## Results for crystals of two elements: density of states near the Fermi level and Fermi velocity

For this report I calculated the density of states near the Fermi level and Fermi velocity of 12 crystals of two elements with PBEsol+SOC, using GPAW 26.7.0, and the results are collected in the table. For the geometry of each crystal I used structures relaxed earlier with PBE.

| crystal | structure | DOS within 0.2 eV of the Fermi level (states/eV per atom) | mean Fermi velocity (×10⁵ m/s) |
|---|---|---|---|
| TiMo | Cmmm | 1.21 | 4.382 |
| ScNb | WC type | 1.16 | 2.876 |
| TaMo | Cmmm | 0.70 | 6.585 |
| NbW | Cmmm | 0.64 | 7.151 |
| GaPt3 | Cu3Au type | 0.63 | 3.227 |
| WC | zinc blende | 0.52 | 3.835 |
| InS | rock salt | 0.51 | 7.530 |
| InTe | rock salt | 0.50 | 9.197 |
| AgPt | WC type | 0.48 | 6.656 |
| Al2Pt | antifluorite | 0.39 | 9.402 |
| ScCu2 | I4/mmm | 0.39 | 4.999 |
| ZnAg | CsCl type | 0.25 | 13.934 |

The density of states near the Fermi level ranges from 0.25 states/eV per atom for ZnAg to 1.21 states/eV per atom for TiMo. The density of states near the Fermi level and the Fermi velocity mostly move in opposite directions: when the density of states near the Fermi level is higher, the Fermi velocity is usually lower. An example that breaks the pattern is InS compared with ScCu2. Its density of states near the Fermi level (0.51 states/eV per atom) is higher than that of ScCu2 (0.39 states/eV per atom), and still its Fermi velocity (7.530 ×10⁵ m/s) is higher than the 4.999 ×10⁵ m/s of ScCu2.